The table below lists the change in volume per atom, density of states near the Fermi level and distance to the site's neighbours of 14 tin-doped crystals, all calculated with r2SCAN in VASP.

| crystal | crystal structure | defect | change in volume (%) | DOS within 0.4 eV of the Fermi level (states/eV per atom) | mean distance to neighbours (Å) |
|---|---|---|---|---|---|
| TiAl6Mo | C2/m | Sn-doped, cell of 24 atoms | 2.07 | 0.30 | 2.86 |
| Mo3Ge | Pm-3n | Sn-doped, cell of 32 atoms | 1.29 | 0.49 | 2.83 |
| Co | fcc | Sn-doped, cell of 27 atoms | 3.49 | 0.77 | 2.59 |
| Mo | bcc | Sn-doped, cell of 32 atoms | 0.81 | 0.56 | 2.81 |
| AlPt2 | Pnma | Sn-doped, cell of 24 atoms | 2.30 | 0.34 | 2.76 |
| KTiPBr2 | P-6m2 | Sn-doped, cell of 35 atoms | 2.54 | 0.16 | 2.84 |
| In5Sb4P | R3m | Sn-doped, cell of 30 atoms | -0.07 | 0.13 | 2.78 |
| Zr2HfN3 | P-3m1 | Sn-doped, cell of 24 atoms | 1.92 | 0.32 | 2.30 |
| WP2 | Cmc2_1 | Sn-doped, cell of 36 atoms | 1.83 | 0.21 | 2.40 |
| Zr2CuSb3 | P-4m2 | Sn-doped, cell of 24 atoms | 0.21 | 0.53 | 2.90 |
| PbO2 | Pnma | Sn-doped, cell of 24 atoms | -1.65 | 0.47 | 2.17 |
| Zr5Si3 | P6_3/mcm | Sn-doped, cell of 32 atoms | 1.55 | 0.49 | 3.01 |
| Ge | diamond | Sn-doped, cell of 32 atoms | 1.45 | 0.02 | 2.60 |
| LiBi | P4/mmm | Sn-doped, cell of 32 atoms | -0.53 | 0.33 | 3.21 |

We see no clear link between the change in volume per atom and the distance to the site's neighbours among these crystals. The largest change in volume per atom belongs to Sn-doped Co (3.49 %). The smallest change in volume per atom belongs to Sn-doped PbO2 (-1.65 %).